Overview of the distance to the site's neighbours and change in volume per atom of point defects in crystals that contain strontium

I computed the distance to the site's neighbours and change in volume per atom of 12 point defects in crystals that contain strontium at the PET-OMat-S level with UPET, and the table below summarizes the values.

| crystal | crystal structure | defect | mean distance to neighbours (Å) | change in volume (%) |
|---|---|---|---|---|
| Sr2CuO3 | Immm | 25% Y | 2.50 | −1.5 |
| Sr3V2O8 | R-3m | 16.7% In | 2.75 | −1.1 |
| SrAl4 | I4/mmm | Ca-doped, cell of 25 atoms | 3.48 | −0.9 |
| SrSi6N8 | Imm2 | O-doped, cell of 30 atoms | 1.68 | −0.1 |
| SrCu2O2 | I4_1/amd | 25% N | 1.82 | 0.0 |
| SrSnS3 | Pnma | In-doped, cell of 40 atoms | 2.66 | 0.1 |
| Sr2TiMnO6 | P4/mmm | V-doped, cell of 40 atoms | 1.91 | 0.2 |
| Sr2TiO4 | I4/mmm | Ta-doped, cell of 63 atoms | 1.99 | 0.8 |
| SrZn2P2 | P-3m1 | In-doped, cell of 30 atoms | 2.59 | 2.0 |
| Sr2TiRuO6 | I4/m | 16.7% F | 2.18 | 2.8 |
| Ba2SrTi3O9 | P4mm | 5.56% Cl | 2.41 | 3.6 |
| Sr3SiO | Pnma | S-doped, cell of 40 atoms | 2.83 | 4.0 |

The smallest change in volume per atom in this set is that of Sr2CuO3 with 25% Y (−1.5 %), and the largest is that of S-doped Sr3SiO (4.0 %). The distance to the site's neighbours and the change in volume per atom do not appear to be related in any clear way here.